**Calculated defect formation energy, outward shift of the neighbours and maximum shift of a host atom for a set of point defects in crystals that contain fluorine**

Gathered in the table are 9 point defects in crystals that contain fluorine, together with their defect formation energy, outward shift of the neighbours and maximum shift of a host atom as calculated with SevenNet using SevenNet-l3i5+D3(BJ).

| crystal | crystal structure | defect | defect formation energy (eV) | mean outward shift of neighbours (Å) | max. shift of a host atom (Å) |
|---|---|---|---|---|---|
| BaSrF4 | R-3m | Sr-on-Ba antisite, cell of 24 atoms | -0.15 | -0.1 | 0.10 |
| BaIF | P4/nmm | I vacancy, cell of 23 atoms | 2.40 | 0.0 | 0.11 |
| AlF3 | R-3c | Al vacancy, cell of 31 atoms | 3.18 | 0.1 | 0.11 |
| AgHF2 | R-3m | F vacancy, cell of 51 atoms | 3.48 | 0.0 | 0.45 |
| KCaCO3F | P-6m2 | O vacancy, cell of 27 atoms | 4.52 | -0.2 | 0.21 |
| Cs2LiGaF6 | P-3m1 | F vacancy, cell of 29 atoms | 5.07 | 0.1 | 0.23 |
| Cs2HfF6 | P-3m1 | Cs vacancy, cell of 26 atoms | 5.21 | 0.1 | 0.14 |
| Mg3ZnF8 | Immm | F vacancy (site 1 of 3), cell of 35 atoms | 6.70 | 0.2 | 0.25 |
| BaClF | P4/nmm | Ba vacancy, cell of 23 atoms | 10.48 | 0.3 | 0.26 |

The data suggest that the defect formation energy is generally higher in crystals whose outward shift of the neighbours is larger. One departure from the trend concerns the I vacancy in BaIF and the O vacancy in KCaCO3F. Although the outward shift of the neighbours of the I vacancy in BaIF is larger, at 0.0 Å compared with -0.2 Å, its defect formation energy is lower, 2.40 eV against 4.52 eV. The defect formation energy spans the range from -0.15 eV for the Sr-on-Ba antisite in BaSrF4 to 10.48 eV for the Ba vacancy in BaClF.

The energies of the defects, all of which are neutral, are given for the exchange of atoms with the pure elements.